# Maximum gap near the Fermi level, maximum atomic spin moment and distance to the site's neighbours of bromine-doped crystals

The table below lists the maximum gap near the Fermi level, maximum atomic spin moment and distance to the site's neighbours of 7 bromine-doped crystals. All values were calculated with PBEsol in VASP.

| crystal | crystal structure | defect | max. gap near the Fermi level (eV) | max. spin moment of an atom (μB) | mean distance to neighbours (Å) |
|---|---|---|---|---|---|
| SiO2 | I-42d | Br-doped, cell of 24 atoms | 3.16 | 0.164 | 2.4097 |
| CrH12IN4Cl2 | C2/m | Br-doped, cell of 40 atoms | 2.14 | 2.852 | 2.3656 |
| W2MoSe3S3 | – | Br-doped, sheet, cell of 27 atoms | 1.31 | 0.324 | 2.6616 |
| Pt2SnS6 | – | Br-doped, sheet, cell of 27 atoms | 1.06 | 0.359 | 2.8761 |
| CdS2 | Pa-3 | Br-doped, cell of 24 atoms | 0.76 | 0.376 | 2.7639 |
| LiTaO3 | Cmcm | Br-doped, cell of 30 atoms | 2.39 | 0.302 | 2.7138 |
| ZnSe2 | Pa-3 | Br-doped, cell of 24 atoms | 0.43 | 0.366 | 2.7190 |

Br-doped SiO2 has the largest maximum gap near the Fermi level in the table (3.16 eV), while the smallest maximum gap near the Fermi level belongs to Br-doped ZnSe2 (0.43 eV). Crystals with a larger maximum gap near the Fermi level mostly have a smaller distance to the site's neighbours, although this is a tendency and not a strict rule. An exception is Br-doped Pt2SnS6: its maximum gap near the Fermi level is larger than that of Br-doped ZnSe2 (1.06 eV against 0.43 eV), yet its distance to the site's neighbours is larger (2.8761 Å against 2.7190 Å).